Listed below are 14 crystals of space group R3 together with their band gap and formation energy. These quantities were computed with PBE+D3(BJ), and the calculations were run in GPAW. The mean atomic mass given in the table is not a result of the calculations. It follows directly from the chemical formula.

```
crystal   band gap (eV)  mean atomic mass (u)  formation energy (eV/atom)
ScAlCl6            3.72                    36                       −1.96
TaNbH2O6           2.68                    37                       −1.74
Li3SI              3.50                    36                       −1.41
TiNiCl6            1.29                    40                       −1.31
TiPbBr6            1.42                    92                       −1.29
YSbI6              2.55                   122                       −1.23
TiPbI6             0.85                   127                       −1.01
HfTaVSe6           0.00                    98                       −0.91
Bi3SbI12           2.15                   142                       −0.77
SbAsI6             1.88                   120                       −0.61
SnP2S6             1.20                    41                       −0.39
Pt3Te5Se           0.00                   145                       −0.39
Pt3Se5S            0.00                   112                       −0.38
TaBiH2S6           0.00                    58                       −0.20
```

The values of the formation energy span the interval between −1.96 eV/atom, found for ScAlCl6, and −0.20 eV/atom, found for TaBiH2S6. The table shows a tendency for the formation energy to decrease as the band gap increases, such that crystals with a larger band gap mostly have a lower formation energy. SnP2S6 and HfTaVSe6 do not follow the tendency. The band gap is 1.20 eV for SnP2S6 and 0.00 eV for HfTaVSe6, so larger for SnP2S6, while the formation energy of SnP2S6 (−0.39 eV/atom) is higher than that of HfTaVSe6 (−0.91 eV/atom).

Computations of this nature leave open whether every one of these crystals can be produced, and a number of them remain theoretical.